The distance to the site's neighbours and change in volume per atom of 17 point defects in crystals that contain germanium were determined by PET-OMAD-S calculations in UPET and are presented below.

| crystal | crystal structure | defect | mean distance to neighbours (Å) | change in volume (%) |
|---|---|---|---|---|
| Si2GeC3 | P3m1 | P-doped, cell of 24 atoms | 1.90 | -0.57 |
| TaSi3Ge2C2 | Pm | 25% B | 1.97 | 2.29 |
| Si5Ge3SnC3 | Pm | 20% Al | 2.05 | 0.51 |
| Si2GeSnC2 | Cm | 12.5% B | 2.07 | 1.15 |
| Si2GeN4 | Pm | 6.25% S | 2.15 | 4.10 |
| Si4Ge2C | Cm | 8.33% Ga | 2.35 | 0.02 |
| Si2GeSn | P-4m2 | P-doped, cell of 32 atoms | 2.36 | -0.69 |
| Si3Ge | R3m | Ga-doped, cell of 28 atoms | 2.37 | 0.17 |
| Ge | diamond | P-doped, cell of 54 atoms | 2.43 | -0.19 |
| Ge7Sn | P3m1 | As-doped, cell of 32 atoms | 2.52 | -0.92 |
| SiGeSn | P3m1 | Tl-doped, cell of 24 atoms | 2.60 | 0.15 |
| GeSn | zinc blende | 25% In | 2.63 | -0.19 |
| TaMoSi3Ge | P4mm | 16.7% Zn | 2.66 | 1.14 |
| SiGe7 | R3 | 7.14% Sb | 2.68 | 3.49 |
| Ti4Si3Ge | Cmmm | 12.5% Sc | 2.80 | 1.92 |
| Mo3Ge | Pm-3n | 4.17% W | 2.85 | 0.11 |
| LiTlGe | P6_3mc | 12.5% Sn | 3.06 | 0.36 |

No consistent trend connects the change in volume per atom with the distance to the site's neighbours in the present data. Crystals that contain carbon, 5 in number, show a mean distance to the site's neighbours of 2.07 Å, whereas the others show a mean of 2.59 Å.